Density and minimum optical phonon frequency of crystals that contain indium

Below are density and minimum optical phonon frequency of 12 crystals that contain indium, calculated with PBEsol using GPAW 26.7.0.

| crystal | structure | density (g/cm³) | min. optical phonon at Γ (cm⁻¹) |
|---|---|---|---|
| GaIn5Bi6 | P-4m2 | 9.2 | 23.7 |
| InTlS2 | P6_3/mmc | 6.9 | 34.6 |
| SrIn3 | Cu3Au type | 6.7 | 61.8 |
| In2O | Pn-3m | 6.5 | -86.0 |
| In4Sb3P | P-43m | 5.6 | 40.4 |
| ScInO3 | P6_3/mmc | 5.4 | 69.1 |
| InAlSb2 | Pmn2_1 | 5.1 | 28.3 |
| In4AsP3 | Cm | 5.0 | 44.7 |
| Al2Ga3InAs6 | P31m | 4.8 | 52.1 |
| Al2In2BiP3 | Pm | 4.8 | -26.9 |
| AlInAs2 | R3m | 4.8 | 53.1 |
| KIn3P2Te2 | P-4m2 | 4.4 | 10.4 |

I see no consistent link between the minimum optical phonon frequency and the density in these data. Averaged over the 4 crystals that contain aluminium, the density is 4.9 g/cm³, against 6.2 g/cm³ for the rest. GaIn5Bi6 tops the table in density with 9.2 g/cm³, while KIn3P2Te2 sits at the bottom with 4.4 g/cm³. A negative frequency in this table stands for an imaginary one, so the structure is not stable in this form.